For 11 films that contain indium, the table gives the band gap, mean nearest-neighbour distance and electron affinity. These are calculated values, obtained with PBEsol in VASP 6.6.1.

```
crystal	crystal structure	film	band gap (eV)	mean nearest-neighbour distance (Å)	electron affinity (eV)
Al3InO6(100)	–	12 Å, In at the surface	3.1	1.8040	3.463
Sc3InN4(010)	C2/m	6.4 Å	1.0	2.0811	3.175
Sc2AlIn2N5(010)	Imm2	9.1 Å	1.1	2.1725	3.140
Sc2InN3(010)	Immm	4.5 Å	1.4	2.1860	2.751
Al2InP3(11-20)	P3m1	4.0 Å	2.1	2.3319	3.790
GaInP2(11-20)	P3m1	10.0 Å	1.3	2.3850	3.959
Al2Ga2InAs5(11-20)	R3m	6.1 Å	0.2	2.4640	4.912
GaIn2As2P(010)	Imm2	4.2 Å	1.0	2.4679	4.011
AlIn2As2P(010)	Imm2	12.5 Å	1.0	2.4858	3.986
InAs(001)	Pa-3	11.1 Å	0.3	2.6006	4.413
InAlSb2(11-20)	P3m1	8.9 Å	1.0	2.6972	3.944
```

The band gap spans from 0.2 eV for Al2Ga2InAs5(11-20) to 3.1 eV for Al3InO6(100). As a rule, the band gap is smaller where the electron affinity is larger, with some exceptions. The trend does not hold for GaInP2(11-20) and Sc3InN4(010). With 3.959 eV against 3.175 eV, GaInP2(11-20) has the larger electron affinity, and still its band gap, at 1.3 eV, is larger than that of Sc3InN4(010), at 1.0 eV. Crystals that contain arsenic, 4 in this table, average 0.6 eV in band gap, while the others average 1.6 eV.